**Computed bulk modulus, birefringence, Poisson's ratio and maximum zone-centre phonon frequency without LO shift for crystals of three elements**

Using PBEsol in VASP, we calculated the bulk modulus, birefringence, Poisson's ratio and maximum zone-centre phonon frequency without LO shift of 9 crystals of three elements, and the results are listed below.

| crystal | structure | bulk modulus (GPa) | birefringence, extraordinary less ordinary index | Poisson's ratio | max. phonon at Γ, no LO shift (cm⁻¹) |
|---|---|---|---|---|---|
| LiTaO3 | R-3 | 90.0 | -0.3598 | 0.3152 | 776.58 |
| LiTaO2 | P6_3/mmc | 173.0 | -1.1576 | 0.2271 | 679.94 |
| LiGaF4 | P-43m | 45.7 | 0.0000 | 0.3817 | 619.75 |
| BaLi2S2 | P-3m1 | 41.8 | -0.0114 | 0.2338 | 396.08 |
| SrCd3F8 | Pm-3m | 99.1 | 0.0000 | 0.3645 | 388.94 |
| BaSrF4 | R-3m | 67.6 | 0.0000 | 0.3137 | 303.93 |
| NaAgCl2 | P4/mmm | 40.7 | 0.0075 | 0.3560 | 214.33 |
| ZrPtGe | half-Heusler | 159.4 | 0.0000 | 0.3210 | 213.09 |
| K6SeS2 | I4/mmm | 19.1 | 0.0000 | 0.2860 | 203.07 |

At the top end of the maximum zone-centre phonon frequency without LO shift range sits LiTaO3 with 776.58 cm⁻¹, and at the bottom end sits K6SeS2 with 203.07 cm⁻¹. On the whole, maximum zone-centre phonon frequency without LO shift and birefringence pull in opposite directions here: where the maximum zone-centre phonon frequency without LO shift is higher, the birefringence is usually lower.

Exceptions exist. For NaAgCl2, the maximum zone-centre phonon frequency without LO shift is 214.33 cm⁻¹ and the birefringence 0.0075, for K6SeS2 they are 203.07 cm⁻¹ and 0.0000, so the maximum zone-centre phonon frequency without LO shift of NaAgCl2 is higher while its birefringence is higher. On average, the maximum zone-centre phonon frequency without LO shift is 618.09 cm⁻¹ for the 4 crystals that contain lithium, and 264.67 cm⁻¹ for the others.